For this exercise, the minimum optical phonon frequency, longitudinal speed of sound and formation energy of 19 crystals that contain zinc were calculated with SevenNet-0+D3(BJ), using SevenNet 0.13.0, and collected in the table below.

<table>
<tr><th>crystal</th><th>min. optical phonon at Γ (cm⁻¹)</th><th>longitudinal speed of sound (km/s)</th><th>formation energy (eV/atom)</th></tr>
<tr><td>MgZnGa4O8 (F-43m)</td><td>117.2</td><td>6.823</td><td>−2.061</td></tr>
<tr><td>Mg4ZnCdO6 (P2/m)</td><td>113.6</td><td>6.993</td><td>−2.291</td></tr>
<tr><td>Zn2GeSnO6 (R3)</td><td>111.5</td><td>5.767</td><td>−1.639</td></tr>
<tr><td>Zn4SiSnO8 (F-43m)</td><td>83.1</td><td>6.188</td><td>−1.739</td></tr>
<tr><td>ZnGa2Se2S2 (Cmm2)</td><td>70.9</td><td>4.141</td><td>−0.726</td></tr>
<tr><td>ZnAlAsSe (R3m)</td><td>66.8</td><td>4.745</td><td>−0.545</td></tr>
<tr><td>ZnCd2O3 (Imm2)</td><td>62.0</td><td>4.741</td><td>−1.175</td></tr>
<tr><td>Zn5SeS4 (Imm2)</td><td>60.8</td><td>5.039</td><td>−0.830</td></tr>
<tr><td>ZnBe2Cd3O6 (P1)</td><td>59.9</td><td>5.315</td><td>−1.595</td></tr>
<tr><td>Sr2ZnTeO6 (C2/m)</td><td>57.8</td><td>5.296</td><td>−2.147</td></tr>
<tr><td>ZnIn2Se2S2 (Cmm2)</td><td>53.4</td><td>3.544</td><td>−0.649</td></tr>
<tr><td>Zn6Te5Se (C2)</td><td>45.4</td><td>3.494</td><td>−0.435</td></tr>
<tr><td>Mg2Zn2CdO5 (R3m)</td><td>42.0</td><td>5.808</td><td>−1.864</td></tr>
<tr><td>MgZnCd2S4 (P3m1)</td><td>36.4</td><td>4.613</td><td>−0.912</td></tr>
<tr><td>Zn4TeSeS2 (P3m1)</td><td>34.0</td><td>4.306</td><td>−0.654</td></tr>
<tr><td>Zn5HgSe2S4 (Cm)</td><td>33.0</td><td>4.301</td><td>−0.685</td></tr>
<tr><td>ZnHg2Se3 (C2)</td><td>30.0</td><td>2.446</td><td>−0.294</td></tr>
<tr><td>MnZnCd2Te4 (Cm)</td><td>28.1</td><td>3.085</td><td>−0.290</td></tr>
<tr><td>Zn2Cd2SeS3 (R3m)</td><td>18.9</td><td>4.248</td><td>−0.701</td></tr>
</table>

On the whole, the longitudinal speed of sound was higher where the minimum optical phonon frequency was higher. This did not hold for ZnGa2Se2S2 and Mg2Zn2CdO5. Although the minimum optical phonon frequency was higher for ZnGa2Se2S2 (70.9 cm⁻¹) than for Mg2Zn2CdO5 (42.0 cm⁻¹), the longitudinal speed of sound of ZnGa2Se2S2 (4.141 km/s) was lower than that of Mg2Zn2CdO5 (5.808 km/s). Likewise, ZnIn2Se2S2 did not follow the pattern. Its minimum optical phonon frequency was 53.4 cm⁻¹, higher than the 34.0 cm⁻¹ of Zn4TeSeS2, while its longitudinal speed of sound was 3.544 km/s and thus lower than the 4.306 km/s found for Zn4TeSeS2. At one end of the range stood MgZnGa4O8, with a minimum optical phonon frequency of 117.2 cm⁻¹, the highest minimum optical phonon frequency in the table. At the other end stood Zn2Cd2SeS3, with 18.9 cm⁻¹. Calculations of this kind did not show whether all of these crystals can be made, and some of them exist only on paper.